## Maximum gap near the Fermi level and maximum atomic spin moment across point defects in crystals that contain sulfur

The table lists the maximum gap near the Fermi level and maximum atomic spin moment of 12 point defects in crystals that contain sulfur, which we calculate with LDA in GPAW. Before these calculations, the crystal structures are relaxed with PBEsol.

| crystal | crystal structure | defect | max. gap near the Fermi level (eV) | max. spin moment of an atom (μB) |
|---|---|---|---|---|
| GeSeS | – | Ge vacancy, sheet, cell of 35 atoms | 0.3 | 0.000 |
| ZnS | R3m | Zn vacancy (site 1 of 5), cell of 29 atoms | 1.8 | 0.013 |
| TeSO6 | R-3 | Nb-doped, cell of 32 atoms | 1.3 | 0.041 |
| Al2CdS4 | I-4 | Al vacancy (site 1 of 2), cell of 34 atoms | 1.3 | 0.113 |
| Li2S | antifluorite | H interstitial, cell of 49 atoms | 1.6 | 0.173 |
| Al2SeS | – | As-doped, sheet, cell of 36 atoms | 1.2 | 0.183 |
| Zn4SeS3 | P-43m | Ga-doped, cell of 32 atoms | 1.3 | 0.185 |
| Mg3CdS4 | R3m | Cd vacancy, −1.5% biaxial strain in the (111) plane, cell of 31 atoms | 2.4 | 0.211 |
| Al2S3 | R-3c | S-on-Al antisite, cell of 30 atoms | 0.6 | 0.215 |
| RbLiS | P4/nmm | Sb-doped, cell of 24 atoms | 1.7 | 0.249 |
| FePS3 | – | Fe vacancy, sheet, cell of 29 atoms | 0.3 | 0.434 |
| Mg3Zn3Se4S2 | P-4m2 | 8.33% Fe | 0.8 | 3.093 |

The maximum atomic spin moment and the maximum gap near the Fermi level show no clear relation in this table.